This entry collects density and Young's modulus of 10 crystals of space group Pm-3m. We calculated everything with r2SCAN, using VASP 6.6.1. Mean atomic mass is worked out from the formula, not computed in the runs.

```
crystal   mean atomic mass (u)  density (g/cm³)  Young's modulus (GPa)
Sr3AsBr3                  82.5             3.92                   51.6
Hf3MoC4                   84.9            11.92                  478.1
Mg3CdO4                   31.2             4.89                  241.1
NiIr3Si8                  71.7             8.12                  125.9
AlIn3N4                   53.4             7.55                  300.9
Ta4C3N                    96.7            14.57                  539.5
Y3GaP4                    57.5             4.32                  119.7
Mg8Si3Ge                  29.3             2.29                  118.0
YIn3N4                    61.2             7.67                  269.7
Co4N                      49.9             8.13                  189.5
```

Ta4C3N comes out with the highest Young's modulus, 539.5 GPa. The lowest Young's modulus belongs to Sr3AsBr3, at 51.6 GPa. Young's modulus and density tend to go up together here: where the Young's modulus is higher, the density is mostly higher as well. Compare AlIn3N4 with Co4N: Young's modulus is 300.9 GPa and 189.5 GPa, density is 7.55 g/cm³ and 8.13 g/cm³. So AlIn3N4 has the higher Young's modulus but the lower density. Same story for Mg3CdO4 versus NiIr3Si8. The Young's modulus of Mg3CdO4 is higher, 241.1 GPa compared with 125.9 GPa, but its density is lower, at 4.89 g/cm³ against 8.12 g/cm³ for NiIr3Si8.